Logged here are 12 crystals of space group F-43m that contain oxygen with their lattice parameter a, minimum direct gap and effective electron mass, computed at the LDA level using VASP.

| crystal | a (Å) | minimum direct gap (eV) | electron mass (mₑ) |
|---|---|---|---|
| Sc4GaCuO8 | 8.60 | 0.4 | 0.321 |
| BaNaZrBiO6 | 8.26 | 1.6 | 0.348 |
| KSrZrNbO6 | 8.10 | 2.3 | 0.458 |
| SrLiZrNbO6 | 8.05 | 2.3 | 0.461 |
| BaNaZrNbO6 | 8.10 | 2.3 | 0.461 |
| CsCaHfNbO6 | 8.11 | 2.4 | 0.485 |
| RbCaHfNbO6 | 8.03 | 2.4 | 0.465 |
| KCaHfNbO6 | 7.99 | 2.5 | 0.462 |
| NaCaHfNbO6 | 7.95 | 2.5 | 0.465 |
| CaLiHfNbO6 | 7.94 | 2.5 | 0.466 |
| BaNaZrTaO6 | 8.11 | 2.6 | 0.439 |
| SrZrHfPbO6 | 8.18 | 3.2 | 0.358 |

The largest lattice parameter a in the table belongs to Sc4GaCuO8 (8.60 Å), and the smallest to CaLiHfNbO6 (7.94 Å). There is a general tendency in the table for a larger lattice parameter a to go with a smaller effective electron mass, although it does not hold for every pair.

It does not hold for CsCaHfNbO6 against KCaHfNbO6: lattice parameter an 8.11 Å against 7.99 Å, but effective electron mass 0.485 mₑ against 0.462 mₑ, so the effective electron mass of CsCaHfNbO6 is larger. Averaged over the 8 crystals that contain niobium, the lattice parameter a is 8.03 Å. For the remainder the average is 8.29 Å. In the series NaCaHfNbO6 7.95 Å, KCaHfNbO6 7.99 Å, RbCaHfNbO6 8.03 Å, CsCaHfNbO6 8.11 Å, only one element is swapped for the next one down its group, and the lattice parameter a increases at every step.